**Calculated minimum direct gaps across crystals of two elements**

The values of minimum direct gaps in the table come from evGW0@r2SCAN calculations in VASP on 12 crystals of two elements. A relaxation with r2SCAN+D3(BJ) precedes these calculations and fixes the structures. The formula alone fixes the mean atomic mass, so the calculations do not affect it.

```
crystal  structure  mean atomic mass (u)  minimum direct gap (eV)
SeO2          Aea2                  37.0                    4.324
WS2            R3m                  82.7                    2.503
CS2         rutile                  25.4                    5.887
Te2C        rutile                  89.1                    2.515
AuCl3       P2_1/c                  75.8                    3.658
SO2           Aea2                  21.4                    7.532
Se2C        rutile                  56.7                    4.627
RuO4          C2/c                  33.0                    5.274
Te2C          Pbcn                  89.1                    2.169
InSe        P6_3mc                  96.9                    1.315
GaSe        P6_3mc                  74.3                    2.298
MoF6          Pnma                  30.0                    8.194
```

MoF6 shows the largest minimum direct gap in the table (8.194 eV), while InSe shows the smallest (1.315 eV). Crystals with a larger minimum direct gap mostly have a lower mean atomic mass. An exception is Te2C (rutile), whose minimum direct gap of 2.515 eV is larger than that of GaSe (2.298 eV), while its mean atomic mass, 89.1 u, is higher than that of GaSe, 74.3 u.